Calculated with PBE in GPAW, the effective hole mass and band gap of 9 crystals of four elements are set out below. Each structure had first been relaxed with rev-vdW-DF2. The band gaps from PBE should be read as typically smaller than the measured values.

```
crystal,hole mass (mₑ),band gap (eV)
WMo3Te5S3 (Pm),2.12,0.7
PtSnP2Se6 (C2),2.10,0.6
ScGe2SbS5 (P3m1),1.25,0.8
Ga2B2AsN3 (Pmm2),1.17,1.2
ScGe2SbSe5 (P3m1),0.80,0.6
MnNiP2S6 (C2),0.75,0.3
Sn8TeSe5S2 (Pm),0.32,0.5
Sn2Pb2Se3S (Pm),0.19,0.4
YGe2SbTe5 (P3m1),0.17,0.5
```

At 2.12 mₑ, the effective hole mass of WMo3Te5S3 is the largest in the table. The effective hole mass of YGe2SbTe5, at 0.17 mₑ, is the smallest. There is a general tendency for a larger band gap to be accompanied by a larger effective hole mass. The tendency does not hold for YGe2SbTe5 and MnNiP2S6. Here the crystal with the larger band gap, YGe2SbTe5 (0.5 eV against 0.3 eV), has the smaller effective hole mass (0.17 mₑ against 0.75 mₑ).